For 10 crystals of space group Pm that contain nitrogen we calculated the band gap, mean nearest-neighbour distance and density with PBEsol, using VASP 6.6.1. The results are collected in the table below.

| crystal | band gap (eV) | mean nearest-neighbour distance (Å) | density (g/cm³) |
|---|---|---|---|
| Al2GaSbN4 | 0.00 | 1.938 | 5.03 |
| Ga2PN | 0.00 | 2.076 | 4.96 |
| ZrHfN | 0.00 | 2.223 | 10.21 |
| ZrHfTi4N6 | 0.00 | 2.134 | 7.44 |
| Si4GeSnN8 | 2.74 | 1.762 | 4.25 |
| AlGa2N3 | 2.37 | 1.913 | 5.21 |
| Zr3Si3N8 | 1.89 | 1.825 | 4.19 |
| Ga4PN3 | 0.00 | 1.998 | 5.50 |
| Zr4HfWN6 | 0.00 | 2.218 | 9.87 |
| Ga2SbN | 0.00 | 2.176 | 6.35 |

Of the crystals listed, ZrHfN has the highest density (10.21 g/cm³) and Zr3Si3N8 has the lowest density (4.19 g/cm³). In most rows, a higher density is paired with a larger mean nearest-neighbour distance. Treat this as a tendency, not a rule. AlGa2N3 and Ga2PN go against this tendency. The density of AlGa2N3 (5.21 g/cm³) is higher than that of Ga2PN (4.96 g/cm³), yet its mean nearest-neighbour distance (1.913 Å) is smaller than the mean nearest-neighbour distance of Ga2PN (2.076 Å). Splitting the table by whether the crystals contain hafnium gives a mean density of 9.17 g/cm³ for those 3 crystals and 5.07 g/cm³ for the rest.

With PBEsol, calculated band gaps are usually lower than those measured.